# Table of density of states near the Fermi level and mean nearest-neighbour distance for crystals that contain tellurium

The following table gives calculated values of density of states near the Fermi level and mean nearest-neighbour distance for 18 crystals that contain tellurium. All calculations used PBE and were run in VASP 6.6.1.

```
crystal      structure  DOS within 0.2 eV of the Fermi level (states/eV per atom)  mean nearest-neighbour distance (Å)
Cd2SnTeSe2        P3m1                                                       0.13                                2.938
InBiTeO2          I4mm                                                       0.20                                2.483
Cd3TeSe2         P-3m1                                                       0.23                                2.907
HfSiTe          P4/nmm                                                       0.24                                2.771
Li2Mg3As2Te     P4/mmm                                                       0.26                                2.796
Cd4Te2SeS       P4/mmm                                                       0.27                                2.889
Cd2SnTe3        I4/mmm                                                       0.28                                3.073
ZnGeTe2           R-3m                                                       0.31                                2.923
GaInTe2           R-3m                                                       0.46                                3.036
CdHg3Te2S2      P4/mmm                                                       0.51                                2.866
Cu2MoSnTe6          R3                                                       0.57                                2.623
Hg4Te2SeS       P4/mmm                                                       0.57                                2.905
PbTe         CsCl type                                                       0.59                                3.459
MoTeSe6           Pmm2                                                       0.64                                2.460
CoPb2TeO6        Fm-3m                                                       0.66                                2.150
MoTeSe6         P4/mmm                                                       0.72                                2.505
Lu3ZrTe4         Pm-3m                                                       0.84                                3.005
MnCoTeSe          P3m1                                                       0.90                                2.599
```

The density of states near the Fermi level ranges from 0.13 states/eV per atom for Cd2SnTeSe2 to 0.90 states/eV per atom for MnCoTeSe. Within this set, the mean nearest-neighbour distance does not follow the density of states near the Fermi level in any clear way. Whether every crystal in the list can be made is not decided by such calculations. Some of them are purely hypothetical.